**Crystals that contain chlorine: mean nearest-neighbour distance and transverse speed of sound**

We look at the mean nearest-neighbour distance and transverse speed of sound of 16 crystals that contain chlorine. The numbers are calculated, not measured. The method is MACE-MPA-0, and the program is MACE 0.3.16.

```json
[
  {"crystal": "CoCl2", "structure": "I-42d", "mean nearest-neighbour distance (Å)": 2.2538, "transverse speed of sound (km/s)": 1.32},
  {"crystal": "LaYCl6", "structure": "P-3", "mean nearest-neighbour distance (Å)": 2.8300, "transverse speed of sound (km/s)": 2.10},
  {"crystal": "Cs2WCl6", "structure": "Fm-3m", "mean nearest-neighbour distance (Å)": 2.7118, "transverse speed of sound (km/s)": 1.01},
  {"crystal": "Na2Li4MnCl8", "structure": "I4/mmm", "mean nearest-neighbour distance (Å)": 2.6197, "transverse speed of sound (km/s)": 2.44},
  {"crystal": "La2Te2BrCl", "structure": "P2_1/c", "mean nearest-neighbour distance (Å)": 3.1427, "transverse speed of sound (km/s)": 2.07},
  {"crystal": "K2Na2HCl3", "structure": "I4/mmm", "mean nearest-neighbour distance (Å)": 2.7986, "transverse speed of sound (km/s)": 2.37},
  {"crystal": "ZnSiCl6", "structure": "R-3", "mean nearest-neighbour distance (Å)": 2.2845, "transverse speed of sound (km/s)": 1.89},
  {"crystal": "Na3LiCl4", "structure": "P-43m", "mean nearest-neighbour distance (Å)": 2.5530, "transverse speed of sound (km/s)": 1.59},
  {"crystal": "Li6NiCl8", "structure": "Fm-3m", "mean nearest-neighbour distance (Å)": 2.5073, "transverse speed of sound (km/s)": 2.76},
  {"crystal": "Li6ZnCl8", "structure": "Fm-3m", "mean nearest-neighbour distance (Å)": 2.5406, "transverse speed of sound (km/s)": 2.74},
  {"crystal": "Na2ClF", "structure": "P4/mmm", "mean nearest-neighbour distance (Å)": 2.6641, "transverse speed of sound (km/s)": 2.80},
  {"crystal": "CsKSnCl6", "structure": "F-43m", "mean nearest-neighbour distance (Å)": 2.7486, "transverse speed of sound (km/s)": 1.28},
  {"crystal": "SrHgPCl", "structure": "Pmm2", "mean nearest-neighbour distance (Å)": 2.7186, "transverse speed of sound (km/s)": 1.39},
  {"crystal": "LaY3Cl12", "structure": "P-6", "mean nearest-neighbour distance (Å)": 2.7979, "transverse speed of sound (km/s)": 1.89},
  {"crystal": "La2Br3Cl3", "structure": "P-3", "mean nearest-neighbour distance (Å)": 2.9814, "transverse speed of sound (km/s)": 1.87},
  {"crystal": "CuCl", "structure": "wurtzite", "mean nearest-neighbour distance (Å)": 2.3361, "transverse speed of sound (km/s)": 1.51}
]
```

Of all crystals in the table, Na2ClF has the highest transverse speed of sound, at 2.80 km/s. The lowest transverse speed of sound belongs to Cs2WCl6, at 1.01 km/s. In this table, knowing the transverse speed of sound of a crystal tells us little about its mean nearest-neighbour distance. Split the table into two groups. The 4 crystals that contain lithium average 2.38 km/s in transverse speed of sound. The rest average 1.79 km/s. Compare ZnSiCl6 with La2Br3Cl3. The transverse speed of sound is almost equal, 1.89 km/s against 1.87 km/s. The mean nearest-neighbour distance, however, is 2.2845 Å against 2.9814 Å.

These results do not tell us which crystals can be made. Some of the crystals exist only on paper.